The table contains 12 crystals of three elements together with their density, longitudinal speed of sound, heat capacity at 300 K and entropy at 298 K, which were calculated with PET-OMAD-S in UPET.

```
crystal           density (g/cm³)  longitudinal speed of sound (km/s)  isobaric heat capacity at 300 K (J/(K·mol of atoms))  entropy at 298 K (J/(K·mol of atoms))
Cu2HgI4 (P-42m)              6.15                                2.35                                                  24.5                                     51
YCu2Pb (Heusler)             9.53                                3.51                                                  25.3                                     44
Cd3HgS4 (Cm)                 5.56                                3.81                                                  23.3                                     39
Zn3BeTe4 (P-43m)             5.61                                3.96                                                  23.3                                     37
Ga3AlAs4 (P-4m2)             4.88                                4.82                                                  23.1                                     32
Ga3NiRu2 (P-3m1)            10.12                                5.51                                                  23.9                                     31
Mg2SeS (P4/mmm)              3.52                                6.12                                                  23.9                                     30
HfSiSe (P4/nmm)              8.98                                4.89                                                  23.2                                     30
SrCa3O4 (Pm-3m)              3.91                                7.16                                                  22.2                                     23
Hf2VB6 (R-3m)                9.57                                7.38                                                  16.3                                     14
MoSi3C4 (P3m1)               4.34                                9.07                                                  15.5                                     14
ZrCO4 (I4_1/amd)             4.98                                8.63                                                  15.0                                     12
```

Crystals with a higher entropy at 298 K tended to have a lower longitudinal speed of sound. Ga3NiRu2 and HfSiSe went against this. With 31 J/(K·mol of atoms), Ga3NiRu2 had a higher entropy at 298 K than HfSiSe, which had 30 J/(K·mol of atoms). Even so, the longitudinal speed of sound of Ga3NiRu2, 5.51 km/s, was higher than that of HfSiSe, 4.89 km/s.